The electron affinity, surface energy and band gap of films that contain phosphorus

Each row of the table is one of 20 films that contain phosphorus, with its electron affinity, surface energy and band gap as obtained from PBE calculations in VASP.

| crystal | crystal structure | film | electron affinity (eV) | surface energy (J/m²) | band gap (eV) |
|---|---|---|---|---|---|
| Al2GaB3P3N3(10-10) | P31m | 14.3 Å | 3.566 | 1.2 | 1.32 |
| Al2GaP3(11-20) | P3m1 | 5.8 Å | 5.068 | 0.9 | 0.52 |
| Al4GaAs4P(11-20) | R3m | 6.0 Å | 4.974 | 0.7 | 0.38 |
| Ga5AsP4(11-20) | R3m | 5.9 Å | 4.848 | 0.7 | 0.48 |
| Al2GaInP4(010) | Cm | 7.9 Å | 4.113 | 0.7 | 1.44 |
| LiBeP(100) | P4/nmm | 9.0 Å | 3.114 | 0.7 | 1.32 |
| AlGa3AsP3(010) | Cm | 7.9 Å | 4.095 | 0.7 | 1.27 |
| Ga2In3P5(100) | I-4m2 | 6.1 Å | 4.652 | 0.7 | 0.51 |
| Ga3AsP2(11-20) | P3m1 | 7.9 Å | 4.012 | 0.6 | 1.20 |
| GaAlP2(010) | Pmc2_1 | 6.7 Å | 3.964 | 0.6 | 1.61 |
| Al2Ga3AsP4(100) | Imm2 | 3.9 Å | 3.676 | 0.6 | 2.01 |
| In5As4P(100) | I-4m2 | 6.5 Å | 4.391 | 0.5 | 0.55 |
| Ga3In2P5(100) | Imm2 | 4.0 Å | 3.699 | 0.5 | 1.85 |
| Al2SbP(11-20) | R3m | 16.6 Å | 4.231 | 0.5 | 0.50 |
| In3SbAsP(010) | Imm2 | 6.6 Å | 4.408 | 0.5 | 0.28 |
| Ga3Sb2P(010) | Imm2 | 19.0 Å | 4.288 | 0.4 | 0.22 |
| ZnSiP2(11-20) | P3m1 | 3.8 Å | 4.206 | 0.4 | 1.54 |
| GaBP2(11-20) | P3m1 | 3.5 Å | 4.294 | 0.4 | 1.28 |
| Cd2P3Cl(001) | C2/c | 3.8 Å | 3.410 | 0.3 | 1.61 |
| Li3PSe4(100) | I-42m | 6.0 Å | 3.314 | 0.3 | 1.90 |

The largest electron affinity in the table belongs to Al2GaP3(11-20) (5.068 eV), and the smallest to LiBeP(100) (3.114 eV). In this table, a larger electron affinity mostly goes along with a smaller band gap. One exception is Al2GaP3(11-20) compared with Ga3Sb2P(010): its electron affinity is larger, 5.068 eV against 4.288 eV, but its band gap of 0.52 eV is larger than the 0.22 eV of Ga3Sb2P(010).